Computed effective hole mass, minimum direct gap and effective electron mass of crystals of three elements

For 17 crystals of three elements, the effective hole mass, minimum direct gap and effective electron mass were calculated with r2SCAN using VASP 6.6.1, and the results are collected in the table. The crystal structures had been relaxed beforehand with r2SCAN+rVV10.

```
crystal    structure  hole mass (mₑ)  minimum direct gap (eV)  electron mass (mₑ)
Ge2Bi2Te5      P-3m1           0.131                     0.81                0.11
Ge3Te2Se        P3m1           0.215                     0.73                0.21
Ge3PbTe4          Pm           0.218                     0.76                0.17
Ge2Bi2Se5      P-3m1           0.240                     0.63                0.17
GeSnSe2       Pmn2_1           0.279                     1.13                0.32
CdSn5S6           Pm           0.337                     0.91                0.37
Sc4GeTe7       P-3m1           0.408                     1.22                0.67
GeBi2Se4         R3m           0.481                     0.40                0.52
Sc2TeSe2         R3m           0.486                     1.39                0.51
Y2Ge2Te5       P-3m1           0.591                     1.03                0.71
MgPbS2          P3m1           0.647                     1.82                0.52
GeSnS3        P2_1/c           0.700                     1.90                1.07
MgSnO2        P4/nmm           1.007                     2.31                0.60
MoTeSe        P6_3mc           1.090                     1.30                0.56
MoTeSe            Cm           1.180                     0.91                0.78
In2Ge2O5       P-3m1           1.212                     0.64                0.21
WMoO6         Pmn2_1           1.738                     2.65                0.82
```

A larger effective electron mass tended to go with a larger effective hole mass in this set. Comparing Sc4GeTe7 with In2Ge2O5 went against the tendency: the effective electron mass of Sc4GeTe7 was larger (0.67 mₑ against 0.21 mₑ), yet its effective hole mass was smaller (0.408 mₑ against 1.212 mₑ).